Films with (110) faces compared by density of states near the Fermi level and work function

The table lists density of states near the Fermi level and work function for 11 films with (110) faces. All values were calculated with WC in GPAW. Structure relaxation used a different method: PBE.

```
crystal      crystal structure                     film  DOS within 0.2 eV of the Fermi level (states/eV per atom)  work function (eV)
W(110)                       –   11 Å, W at the surface                                                      0.726                4.86
FeN(110)           zinc blende                   10.5 Å                                                      0.695                5.05
Mg2Zn(110)                C2/c                    8.6 Å                                                      0.477                3.55
MoSiGe(110)               I4mm                    4.6 Å                                                      0.754                4.33
ZnAu(110)            CsCl type                    9.0 Å                                                      0.235                4.81
GePb(110)          zinc blende                    6.8 Å                                                      0.433                4.57
HfPtBi(110)               I4mm                    7.2 Å                                                      0.736                4.03
IrSn4(110)                Ccce                    8.4 Å                                                      0.475                4.23
GaCo(110)            CsCl type                   16.3 Å                                                      0.612                4.93
Ta2W3(110)                   –  11 Å, Ta at the surface                                                      0.591                4.93
TiC(110)             rock salt                   12.3 Å                                                      0.365                3.95
```

Knowing the density of states near the Fermi level of a crystal here says little about its work function. At the top of the work function range is FeN(110), with 5.05 eV. At the bottom is Mg2Zn(110), with 3.55 eV.